## Volume per atom and density computed for crystals of space group P6_3/mmc

Calculated quantities: volume per atom and density. Set: 13 crystals of space group P6_3/mmc. Method: PBEsol. Program: VASP.

| crystal | volume per atom (Å³) | density (g/cm³) |
|---|---|---|
| CsLiS | 26.77 | 3.6 |
| CsO | 24.50 | 5.0 |
| Ba2Mn2Sb2O | 26.23 | 5.8 |
| LaNbGe3 | 20.20 | 7.4 |
| HfTi2C2 | 13.14 | 7.5 |
| VMoN2 | 9.18 | 7.9 |
| CeNiSn | 21.09 | 8.3 |
| NiPdSi | 12.22 | 8.8 |
| SrTl2 | 30.50 | 9.0 |
| InCoCu | 13.94 | 9.4 |
| BaAuBi | 31.62 | 9.5 |
| AgPbB | 18.84 | 9.6 |
| EuAgBi | 26.50 | 9.8 |

- Volume per atom and density do not follow each other in any evident way here.
- Density is the mean atomic mass divided by the volume per atom. With the mass in u and the volume in Å³, the quotient is multiplied by 1.6605 to give g/cm³.
- The largest value of volume per atom is found for BaAuBi, the smallest for VMoN2. The two values are 31.62 Å³ and 9.18 Å³.
- A close match in volume per atom between CsLiS and EuAgBi (26.77 Å³, 26.50 Å³) is accompanied by a clear difference in density (3.6 g/cm³, 9.8 g/cm³).